Calculations with PBE in VASP 6.6.1 gave the volume per atom and density of 13 crystals of space group F-43m. The table shows the results. The mean atomic mass is set by the formula of each crystal. The calculations do not affect it.

```
crystal  volume per atom (Å³)  density (g/cm³)  mean atomic mass (u)
Ta5C                     18.5             13.7                152.79
B2Bi3                    23.9              9.0                129.71
Hf5C3                    25.3              7.6                116.06
Cd4Te                    30.6              6.3                115.45
AuSbAs4                  21.4              8.0                103.07
Sb2Se3                   44.8              3.6                 96.09
CdBiO4                   12.7              8.4                 64.23
BeCd3S4                  34.6              2.8                 59.31
Zn4SiN                   14.8              5.7                 50.60
MgO5                     15.6              1.8                 17.38
TiB5                      7.5              3.8                 16.99
MoH5                      4.8              5.8                 16.83
NbH5                      5.1              5.3                 16.32
```

The density ranges from 1.8 g/cm³ for MgO5 to 13.7 g/cm³ for Ta5C. The density tends to follow the mean atomic mass. When the mean atomic mass is higher, the density is mostly higher.

An exception is Sb2Se3. Its mean atomic mass of 96.09 u is higher than the 16.83 u of MoH5. Its density of 3.6 g/cm³ is lower than the 5.8 g/cm³ of MoH5. The volume per atom of Sb2Se3 is 44.8 Å³, against 4.8 Å³ for MoH5. This explains why Sb2Se3 is the less dense of the two, even with its heavier atoms. Cd4Te and CdBiO4 are another exception. Cd4Te has the higher mean atomic mass, with 115.45 u against 64.23 u. Yet its density is lower than that of CdBiO4, with 6.3 g/cm³ against 8.4 g/cm³. More room per atom explains why Cd4Te is less dense than CdBiO4. The volume per atom is 30.6 Å³ for Cd4Te and 12.7 Å³ for CdBiO4. This outweighs the heavier atoms of Cd4Te.